Electron affinity and minimum direct gap of films with (11-20) faces

This entry covers 10 films with (11-20) faces. Their electron affinity and minimum direct gap were calculated with optB88-vdW, using VASP 6.6.1. Before these calculations, each structure had been relaxed with PBE.

| crystal | crystal structure | film | electron affinity (eV) | minimum direct gap (eV) |
|---|---|---|---|---|
| SnPbSeS(11-20) | R3m | 8.5 Å | 3.747 | 1.165 |
| GeSnSe2(11-20) | R3m | 6.2 Å | 4.334 | 0.983 |
| CaAl2Si2(11-20) | – | 8 Å, Ca at the surface | 3.699 | 0.836 |
| Si5Ge(11-20) | P3m1 | 3.9 Å, H-capped | 3.119 | 2.204 |
| GeSnTeSe(11-20) | R3m | 8.5 Å | 4.266 | 0.861 |
| AlInP2(11-20) | – | 8 Å, P at the surface | 4.210 | 1.674 |
| Ge3C(11-20) | P3m1 | 7.3 Å | 4.500 | 0.465 |
| SrCaAl4Si4(11-20) | – | 8 Å, Sr at the surface | 3.343 | 0.594 |
| BaHfBiSb(11-20) | R3m | 4.4 Å | 3.412 | 0.797 |
| Al2In2SbP3(11-20) | – | 8 Å, Sb at the surface | 3.979 | 1.383 |

The minimum direct gap is largest for Si5Ge(11-20), with 2.204 eV. It is smallest for Ge3C(11-20), with 0.465 eV. In this set, the minimum direct gap does not follow the electron affinity in any clear way.